Calculated density of states near the Fermi level and work function of films with (010) faces that contain silicon

Here we look at 11 films with (010) faces that contain silicon. Their density of states near the Fermi level and work function were calculated in VASP 6.6.1 with LDA, and the table below shows the results. All calculations start from structures that were relaxed with r2SCAN in a previous step.

```json
[
  {"crystal": "TiSi(010)", "crystal structure": "Cmmm", "film": "12.4 Å", "DOS within 0.2 eV of the Fermi level (states/eV per atom)": 0.716, "work function (eV)": 3.82},
  {"crystal": "Zr3Ru2MoSi3(010)", "crystal structure": "Amm2", "film": "17.7 Å", "DOS within 0.2 eV of the Fermi level (states/eV per atom)": 0.546, "work function (eV)": 4.18},
  {"crystal": "TiSiGe(010)", "crystal structure": "Fdd2", "film": "10.8 Å", "DOS within 0.2 eV of the Fermi level (states/eV per atom)": 0.713, "work function (eV)": 4.20},
  {"crystal": "Ti2SiGe(010)", "crystal structure": "C2/m", "film": "9.1 Å", "DOS within 0.2 eV of the Fermi level (states/eV per atom)": 0.933, "work function (eV)": 4.34},
  {"crystal": "MoSiGe(010)", "crystal structure": "Fdd2", "film": "11.0 Å", "DOS within 0.2 eV of the Fermi level (states/eV per atom)": 0.671, "work function (eV)": 4.60},
  {"crystal": "CoNiSiGe(010)", "crystal structure": "Pmc2_1", "film": "11.6 Å", "DOS within 0.2 eV of the Fermi level (states/eV per atom)": 0.356, "work function (eV)": 4.62},
  {"crystal": "Pd2SiGe(010)", "crystal structure": "Pmc2_1", "film": "12.3 Å", "DOS within 0.2 eV of the Fermi level (states/eV per atom)": 0.418, "work function (eV)": 4.65},
  {"crystal": "WMoSi3Ge(010)", "crystal structure": "Amm2", "film": "4.6 Å", "DOS within 0.2 eV of the Fermi level (states/eV per atom)": 0.656, "work function (eV)": 4.67},
  {"crystal": "TiPdSi2(010)", "crystal structure": "P2_1/m", "film": "7.0 Å", "DOS within 0.2 eV of the Fermi level (states/eV per atom)": 0.642, "work function (eV)": 4.73},
  {"crystal": "CoPtSiGe(010)", "crystal structure": "Pmc2_1", "film": "18.1 Å", "DOS within 0.2 eV of the Fermi level (states/eV per atom)": 0.334, "work function (eV)": 4.97},
  {"crystal": "NiSi(010)", "crystal structure": "Pmmn", "film": "8.1 Å", "DOS within 0.2 eV of the Fermi level (states/eV per atom)": 0.312, "work function (eV)": 5.13}
]
```

Of all the crystals here, Ti2SiGe(010) has the highest density of states near the Fermi level (0.933 states/eV per atom), while NiSi(010) has the lowest (0.312 states/eV per atom). On the whole, the work function falls as the density of states near the Fermi level rises: where the density of states near the Fermi level is higher, the work function is usually smaller. Not every pair follows the trend. Compare MoSiGe(010) and Zr3Ru2MoSi3(010): the density of states near the Fermi level is 0.671 states/eV per atom for MoSiGe(010) and 0.546 states/eV per atom for Zr3Ru2MoSi3(010), while the work function is 4.60 eV and 4.18 eV, so here the work function is larger for the crystal whose density of states near the Fermi level is higher. If we split the table into the 4 crystals that contain titanium and the remaining ones, the mean density of states near the Fermi level is 0.751 states/eV per atom for the first group and 0.470 states/eV per atom for the second.